Calculations with SevenNet-0 in SevenNet 0.13.0 gave the bulk modulus and mean nearest-neighbour distance of 15 crystals that contain germanium, which the table reports.

```
crystal              bulk modulus (GPa)  mean nearest-neighbour distance (Å)
Si3GeC (Cm)                        87.5                                 2.02
TaSi3Ge4 (P-43m)                   90.3                                 2.45
Mn3ZnGe2 (P6/mmm)                  71.4                                 2.48
Ge11C (Cm)                         52.1                                 2.33
ZrSi3Ge2N8 (C2)                   162.8                                 1.78
CoSiGe (P4/mmm)                   127.7                                 2.37
Ni2Pt2SiGe3 (Pm)                  128.9                                 2.42
Si5Ge2Pb (R3m)                     55.9                                 2.41
Fe6Ge2B (P-62m)                   166.2                                 2.29
Rh2SiGe (P2_1/c)                  132.1                                 2.45
TiNi8Si6Ge (R3)                   171.8                                 2.37
K2Si2Ge2O7 (P-3m1)                 46.7                                 1.88
SiGe (Pmma)                        68.5                                 2.40
Ti3Co3Si2Ge (P-62m)               179.1                                 2.42
Ti3V3Si2Ge (P-6)                  160.9                                 2.51
```

The bulk modulus is highest for Ti3Co3Si2Ge, at 179.1 GPa, and lowest for K2Si2Ge2O7, at 46.7 GPa. In this set, the mean nearest-neighbour distance does not follow the bulk modulus in any clear way. For ZrSi3Ge2N8 and Ti3V3Si2Ge, the bulk modulus nearly coincides (162.8 GPa, 160.9 GPa), while the mean nearest-neighbour distance separates them (1.78 Å, 2.51 Å).